The unnamed code was used to compute the density of states near the Fermi level and work function of 13 films with (010) faces with r2SCAN. The table collects the results. The atom positions and cell shapes come from an earlier relaxation with PBE.

```json
[
  {"crystal": "Zr3TiN2(010)", "crystal structure": "Amm2", "film": "3.8 Å", "DOS within 0.2 eV of the Fermi level (states/eV per atom)": 0.869, "work function (eV)": 3.50},
  {"crystal": "LiZrNbCu(010)", "crystal structure": "Pmm2", "film": "15.2 Å", "DOS within 0.2 eV of the Fermi level (states/eV per atom)": 0.853, "work function (eV)": 3.93},
  {"crystal": "BaPd2BiSb(010)", "crystal structure": "Pmm2", "film": "7.3 Å", "DOS within 0.2 eV of the Fermi level (states/eV per atom)": 0.736, "work function (eV)": 3.73},
  {"crystal": "In2Ni3Sb2(010)", "crystal structure": "Cm", "film": "6.1 Å", "DOS within 0.2 eV of the Fermi level (states/eV per atom)": 0.547, "work function (eV)": 4.54},
  {"crystal": "AlNiCu(010)", "crystal structure": "Cm", "film": "5.5 Å", "DOS within 0.2 eV of the Fermi level (states/eV per atom)": 0.496, "work function (eV)": 4.34},
  {"crystal": "MnCuAs(010)", "crystal structure": "Pnma", "film": "3.7 Å", "DOS within 0.2 eV of the Fermi level (states/eV per atom)": 0.494, "work function (eV)": 4.00},
  {"crystal": "NiPtSi2(010)", "crystal structure": "Pmc2_1", "film": "11.7 Å", "DOS within 0.2 eV of the Fermi level (states/eV per atom)": 0.477, "work function (eV)": 4.73},
  {"crystal": "NiPdSi2(010)", "crystal structure": "P2_1/m", "film": "3.4 Å", "DOS within 0.2 eV of the Fermi level (states/eV per atom)": 0.466, "work function (eV)": 4.66},
  {"crystal": "Al3Cu4AgPt2(010)", "crystal structure": "Cm", "film": "6.3 Å", "DOS within 0.2 eV of the Fermi level (states/eV per atom)": 0.438, "work function (eV)": 4.56},
  {"crystal": "Mg2PdPt(010)", "crystal structure": "C2/m", "film": "9.0 Å", "DOS within 0.2 eV of the Fermi level (states/eV per atom)": 0.408, "work function (eV)": 3.84},
  {"crystal": "CaMgSb4(010)", "crystal structure": "–", "film": "9 Å, Mg at the surface", "DOS within 0.2 eV of the Fermi level (states/eV per atom)": 0.399, "work function (eV)": 4.29},
  {"crystal": "Zr2NbMoC4(010)", "crystal structure": "C2/m", "film": "8.0 Å", "DOS within 0.2 eV of the Fermi level (states/eV per atom)": 0.362, "work function (eV)": 3.41},
  {"crystal": "W2MoSi6(010)", "crystal structure": "Fmmm", "film": "15.7 Å", "DOS within 0.2 eV of the Fermi level (states/eV per atom)": 0.250, "work function (eV)": 4.63}
]
```

The density of states near the Fermi level and the work function show no clear link in this table. Split the table in two. The 3 crystals that contain zirconium average 0.695 states/eV per atom in density of states near the Fermi level, the rest 0.471 states/eV per atom.